Calculated values of elastic constant C12, volume per atom and elastic constant C11 for 9 crystals of space group P3m1 follow. Method: PET-OMat-S+D3(BJ). Program: UPET 0.3.1.

```
crystal       C12 (GPa)  volume per atom (Å³)  C11 (GPa)
Cd3Te2Se           34.1                  32.6         64
Al2Ga4Sb3As3       36.9                  25.8        108
PtSnS4             47.8                  20.3        157
In2TeSe            21.3                  32.2         55
Bi3Te2Se           27.3                  32.4         65
MgZn2CdSe4         43.6                  24.9         81
Ga2AgSbS5          27.9                  21.8         60
CaMg2BiAs          31.2                  25.8         84
Zr2SeS3            29.4                  22.5        125
```

For PtSnS4 the elastic constant C12 is 47.8 GPa, the highest elastic constant C12 listed. For In2TeSe it is 21.3 GPa, the lowest elastic constant C12 listed. Where the elastic constant C12 is higher, the elastic constant C11 is usually higher too. One case against the trend: for MgZn2CdSe4 the elastic constant C12 is 43.6 GPa and the elastic constant C11 is 81 GPa, for Zr2SeS3 the elastic constant C12 is 29.4 GPa and the elastic constant C11 is 125 GPa. The higher elastic constant C12 here comes with the lower elastic constant C11. Averaged over the 3 crystals that contain tellurium, the elastic constant C12 is 27.6 GPa. Averaged over the others, it is 36.1 GPa.